## Computed minimum optical phonon frequency and minimum direct gap for crystals of space group P4/mmm

The values in the table below are the minimum optical phonon frequency and minimum direct gap of 10 crystals of space group P4/mmm, calculated with PBEsol using VASP.

| crystal | min. optical phonon at Γ (cm⁻¹) | minimum direct gap (eV) |
|---|---|---|
| Mg5ZnO6 | 121 | 3.7 |
| Mg2SeS | 92 | 2.2 |
| KMg4As2P | 48 | 1.2 |
| Na3I2Br | -40 | 2.5 |
| Ag2PdBr4 | -84 | 0.6 |
| SrNb2O6 | -115 | 2.1 |
| NaSn2BiO6 | -148 | 2.8 |
| K2NbSbO6 | -150 | 1.3 |
| NaLiTa2O6 | -203 | 2.3 |
| CsKNb2O6 | -277 | 1.5 |

Of all the crystals in the table, Mg5ZnO6 has the largest minimum direct gap, at 3.7 eV, while Ag2PdBr4 has the smallest, at 0.6 eV. As far as this table goes, the minimum direct gap shows no clear dependence on the minimum optical phonon frequency. For NaSn2BiO6 and K2NbSbO6 the minimum optical phonon frequency is nearly the same, -148 cm⁻¹ against -150 cm⁻¹, whereas the minimum direct gap differs markedly, 2.8 eV against 1.3 eV.

In the phonon table, any negative frequency should be read as an imaginary one. Where one appears, the structure is not stable in this form.